Here we collect the ionisation energy, minimum direct gap and electron affinity of 8 films that contain hafnium. The values come from calculations with PBE0@PBE, run in GPAW. The geometries come from an earlier relaxation with PBEsol.

| crystal | crystal structure | film | ionisation energy (eV) | minimum direct gap (eV) | electron affinity (eV) |
|---|---|---|---|---|---|
| HfSiO4(110) | I4_1/amd | 11.6 Å | 9.585 | 7.2 | 2.4 |
| HfO2(100) | I4_1/amd | 6.0 Å | 8.048 | 6.8 | 1.5 |
| ZrHfO4(100) | Pmmn | 3.6 Å | 7.651 | 6.3 | 1.4 |
| HfSO(001) | P2_13 | 5.6 Å | 6.721 | 4.6 | 2.3 |
| Hf2Sn3O10(001) | – | 8 Å, Hf at the surface | 6.794 | 4.1 | 2.7 |
| Zr4HfO10(100) | I4/m | 8.0 Å | 5.583 | 3.1 | 2.5 |
| HfSnS4(010) | Pc | 6.3 Å | 7.128 | 2.3 | 4.8 |
| BaHfTe3(100) | Pnma | 12.0 Å | 5.758 | 2.0 | 3.7 |

The ionisation energy and the minimum direct gap tend to rise together. A higher ionisation energy usually goes with a larger minimum direct gap. HfSnS4(010) and HfSO(001) break the pattern. The ionisation energy is 7.128 eV for HfSnS4(010) and 6.721 eV for HfSO(001). The minimum direct gap is 2.3 eV for HfSnS4(010) and 4.6 eV for HfSO(001), so that of HfSnS4(010) is smaller. In this table, the ionisation energy of HfSiO4(110) is the highest, at 9.585 eV. That of Zr4HfO10(100) is the lowest, at 5.583 eV.